This entry covers 7 point defects in crystals that contain titanium. Their density of states near the Fermi level, distance to the site's neighbours and change in volume per atom were calculated with GFN1-xTB, using tblite.

\begin{tabular}{lrrrrr}
\hline
crystal & crystal structure & defect & DOS within 0.4 eV of the Fermi level (states/eV per atom) & mean distance to neighbours (Å) & change in volume (\%) \\
\hline
Ti2SeS & Imm2 & 12.5\% Te & 3.30 & 2.8846 & 2.981 \\
Ti4O5 & I4/m & Cd-doped, cell of 36 atoms & 1.79 & 2.5219 & 0.509 \\
Ti2CuS4 & spinel & Pt-doped, cell of 28 atoms & 0.93 & 2.5189 & 0.155 \\
TiO & P-62m & 5.56\% Pb & 1.30 & 2.4368 & 2.551 \\
Ti3SeS2 & P-6m2 & 16.7\% V & 2.71 & 2.4167 & -4.962 \\
TiMoS4 & P-6m2 & V-doped, cell of 24 atoms & 0.67 & 2.4012 & -2.714 \\
Ti2O & CdI2 type & 5.56\% N & 2.65 & 2.1232 & -0.232 \\
\hline
\end{tabular}

Where the distance to the site's neighbours is larger, the change in volume per atom is mostly larger too. Compare Ti3SeS2 with 16.7% V with Ti2O with 5.56% N. The distance to the site's neighbours of Ti3SeS2 with 16.7% V is larger, at 2.4167 Å versus 2.1232 Å. Its change in volume per atom, at -4.962 % versus -0.232 %, is smaller all the same.

A similar distance to the site's neighbours does not mean a similar change in volume per atom. TiO with 5.56% Pb has 2.4368 Å and 2.551 %, while Ti3SeS2 with 16.7% V has 2.4167 Å and -4.962 %. Ti2SeS with 12.5% Te has the largest change in volume per atom in the table, at 2.981 %. Ti3SeS2 with 16.7% V has the smallest, at -4.962 %.